Each of the 12 crystals that contain nitrogen in this table has its formation energy, density of states near the Fermi level and mean nearest-neighbour distance from a PBE calculation run in CP2K 2026.2.

| crystal | structure | formation energy (eV/atom) | DOS within 0.2 eV of the Fermi level (states/eV per atom) | mean nearest-neighbour distance (Å) |
|---|---|---|---|---|
| W4N3 | I4/mmm | -0.0162 | 0.68 | 2.1223 |
| NbWCN | Pm | -0.3687 | 0.52 | 2.0485 |
| CrW2CN2 | Amm2 | -0.3558 | 0.50 | 2.1393 |
| TiNbN2 | I4_1/amd | -1.4075 | 0.48 | 2.1392 |
| Ta2Ru2CN3 | C2/m | -0.1851 | 0.44 | 2.0788 |
| HfNbVN3 | Imm2 | -1.3471 | 0.43 | 2.1309 |
| CaScAgN2 | R3m | -0.5297 | 0.43 | 2.2399 |
| ZrHf2TiN4 | Cm | -1.8573 | 0.37 | 2.2116 |
| Hf2NbCN2 | P3m1 | -1.4617 | 0.29 | 2.2202 |
| La2TiMoN4 | P-6m2 | -0.9678 | 0.26 | 2.2750 |
| Hf5C2N3 | R-3m | -1.6107 | 0.23 | 2.2715 |
| AlIn4As2N3 | R3m | 0.0444 | 0.18 | 2.2483 |

In most rows, mean nearest-neighbour distance and density of states near the Fermi level pull in opposite directions: a larger mean nearest-neighbour distance usually comes with a lower density of states near the Fermi level. One pair that goes against it is CrW2CN2 and Ta2Ru2CN3. Although CrW2CN2 has the larger mean nearest-neighbour distance, 2.1393 Å compared with 2.0788 Å, its density of states near the Fermi level of 0.50 states/eV per atom is higher than the 0.44 states/eV per atom of Ta2Ru2CN3. The highest density of states near the Fermi level in the table belongs to W4N3, at 0.68 states/eV per atom, and the lowest density of states near the Fermi level to AlIn4As2N3, at 0.18 states/eV per atom.

Not all of these crystals are known to be makeable. Calculations like these cannot settle that, and some of the crystals exist only on paper.